**Maximum gap near the Fermi level and maximum atomic spin moment for a set of point defects in crystals that contain tantalum**

We calculated maximum gap near the Fermi level and maximum atomic spin moment for 9 point defects in crystals that contain tantalum with PBEsol. VASP was used for all runs. The results are listed below.

| crystal | crystal structure | defect | max. gap near the Fermi level (eV) | max. spin moment of an atom (μB) |
|---|---|---|---|---|
| TaNbO5 | Pmc2_1 | Hf-doped, cell of 28 atoms | 2.658 | 0.132 |
| KNaTa2O6 | P4/mmm | N-doped, cell of 40 atoms | 1.181 | 0.460 |
| YTaO4 | P2/c | 6.25% N | 2.810 | 0.474 |
| TaCu3S4 | P-43m | Ni-doped, cell of 32 atoms | 1.561 | 0.584 |
| Lu2TaNbO8 | P2 | Lu vacancy (site 1 of 2), cell of 23 atoms | 3.059 | 0.463 |
| Ta2O5 | Pmmn | 5% N | 0.648 | 0.506 |
| LiTaO3 | R3c | 16.7% N | 1.915 | 0.508 |
| LuTaO4 | C2/c | W-doped, cell of 24 atoms | 2.985 | 0.693 |
| Y2TaNbO8 | C2 | Nb-on-Y antisite (site 2 of 2), cell of 24 atoms | 2.893 | 1.034 |

We find no clear trend of the maximum gap near the Fermi level with the maximum atomic spin moment in this set. Averaged over the 3 crystals that contain niobium, the maximum gap near the Fermi level is 2.870 eV. Over the remaining crystals it is 1.850 eV.